### Calculated band gaps for crystals that contain zinc

This table collects calculated band gaps for 10 crystals that contain zinc. The calculations used r2SCAN and were carried out in VASP. Geometries come from a prior relaxation with PBEsol. The mean atomic mass is not a calculated result but follows directly from the formula.

| crystal | mean atomic mass (u) | band gap (eV) |
|---|---|---|
| Mg5ZnHg4Te6S4 (Pm) | 94.16 | 0.00 |
| ZnGeAs2 (R3m) | 71.96 | 0.00 |
| Zn3Bi2 (Pn-3m) | 122.82 | 0.00 |
| ZnPbTe2 (I4/mcm) | 131.94 | 0.23 |
| NaZnAs (P4/nmm) | 54.43 | 0.96 |
| LiZnPTeSe3 (P1) | 66.83 | 1.40 |
| ZnCd3S4 (P-43m) | 66.36 | 1.82 |
| Zn4SeS3 (P3m1) | 54.58 | 2.24 |
| Mg3ZnO4 (Pm-3m) | 25.29 | 2.99 |
| ZnSiBi2O6 (R3) | 60.74 | 3.36 |

As a rule, the band gap falls as the mean atomic mass rises, although individual crystals deviate. The tendency does not hold for ZnPbTe2 and Mg5ZnHg4Te6S4. Although ZnPbTe2 has a higher mean atomic mass (131.94 u against 94.16 u), its band gap is larger (0.23 eV against 0.00 eV).